### A table of lattice parameter c, minimum optical phonon frequency and density for crystals of the NiAs type

The table lists the calculated lattice parameter c, minimum optical phonon frequency and density of 9 crystals of the NiAs type, obtained at the PET-OMat-S level with UPET.

| crystal | c (Å) | min. optical phonon at Γ (cm⁻¹) | density (g/cm³) |
|---|---|---|---|
| CrSb | 5.932 | 130.8 | 7.033 |
| NiSb | 5.157 | 129.3 | 8.570 |
| MnSe | 5.964 | 127.5 | 5.814 |
| TiSn | 6.905 | 121.1 | 6.221 |
| TaSb | 5.852 | 110.9 | 10.830 |
| PdSn | 5.596 | 104.0 | 9.021 |
| NiTe | 5.295 | 97.0 | 8.400 |
| PdBi | 5.803 | 74.9 | 11.252 |
| SnSe | 7.392 | -60.8 | 5.794 |

The density ranged from 5.794 g/cm³ for SnSe to 11.252 g/cm³ for PdBi. Broadly, the crystals with the larger lattice parameters c were those with the lower densities. The tendency did not hold for TaSb and NiTe. Although TaSb had the larger lattice parameter c, 5.852 Å against 5.295 Å, its density was higher (10.830 g/cm³ against 8.400 g/cm³). PdBi and NiSb likewise went against the trend. With 5.803 Å, PdBi had a larger lattice parameter c than NiSb with 5.157 Å, while the density of PdBi, 11.252 g/cm³, was higher than that of NiSb, 8.570 g/cm³. Although the lattice parameter c of CrSb (5.932 Å) was close to that of TaSb (5.852 Å), their densities differed markedly, at 7.033 g/cm³ and 10.830 g/cm³. The phonon table followed the usual practice of writing imaginary frequencies as negative numbers. Wherever one appeared, it indicated that the structure was not stable in this form.